The densities of states near the Fermi level shown here were calculated for 14 crystals of two elements with VASP at the SCAN level. The calculations start from structures that had already been relaxed with PBEsol. Mean atomic mass follows from the formula alone and is not a result of the calculations.

```
crystal    structure  mean atomic mass (u)  DOS within 0.2 eV of the Fermi level (states/eV per atom)
Co2Ge       P6_3/mmc                  63.5                                                      0.849
PtSe     zinc blende                 137.0                                                      0.815
IrRu           P-3m1                 146.6                                                      0.785
Ti2N            R-3m                  36.6                                                      0.754
Ni3Mo           Pmmn                  68.0                                                      0.726
Co5Pd            R32                  66.8                                                      0.708
Ni3Sb           Pmmn                  74.5                                                      0.691
BiSe3            R3m                 111.5                                                      0.634
VSe         wurtzite                  65.0                                                      0.478
PtGe           P2_13                 133.9                                                      0.299
Cu4Au           R-3m                  90.2                                                      0.294
Al2Cu         P4/mmm                  39.2                                                      0.282
Ag4Au           R-3m                 125.7                                                      0.246
SiC        NiAs type                  20.0                                                      0.093
```

Co2Ge and SiC mark the two ends of the range in density of states near the Fermi level, with 0.849 states/eV per atom and 0.093 states/eV per atom. The table shows no clear relation between mean atomic mass and density of states near the Fermi level.